# Point defects in crystals that contain oxygen: computed maximum gap near the Fermi level and defect formation energy

We calculated maximum gap near the Fermi level and defect formation energy for 10 point defects in crystals that contain oxygen with r2SCAN in GPAW, and the results are collected in the table below.

```
crystal	crystal structure	defect	max. gap near the Fermi level (eV)	defect formation energy (eV)
TiSiO4	F-43m	Si-on-Ti antisite, cell of 24 atoms	4.107	1.24
BAsO4	I-4	As vacancy, cell of 29 atoms	3.074	9.37
Mg3ZnS3O	Amm2	Mg-on-Zn antisite, cell of 32 atoms	2.869	-1.09
TiCd2SnO6	R3	H interstitial, cell of 41 atoms	2.715	1.14
TiO2	P4_2/mnm	H interstitial, cell of 25 atoms	2.547	0.44
MgZn2O3	Cmc2_1	Zn-on-Mg antisite, cell of 24 atoms	1.771	2.43
MgZn3O4	Pmm2	Zn-on-Mg antisite, cell of 32 atoms	1.579	2.42
GeSnO4	P2/c	Ge vacancy, cell of 23 atoms	1.192	12.08
Sn2SO3	R-3m	Sn interstitial, cell of 25 atoms	0.785	1.82
Au2O	Pn-3m	Au vacancy, cell of 23 atoms	0.361	-0.04
```

The Si-on-Ti antisite in TiSiO4 comes out on top for maximum gap near the Fermi level with 4.107 eV, while the Au vacancy in Au2O sits at the bottom with 0.361 eV. We could not find any clear link between defect formation energy and maximum gap near the Fermi level in these results. We treat the defects as neutral and take the pure elements as the source and sink for exchanged atoms.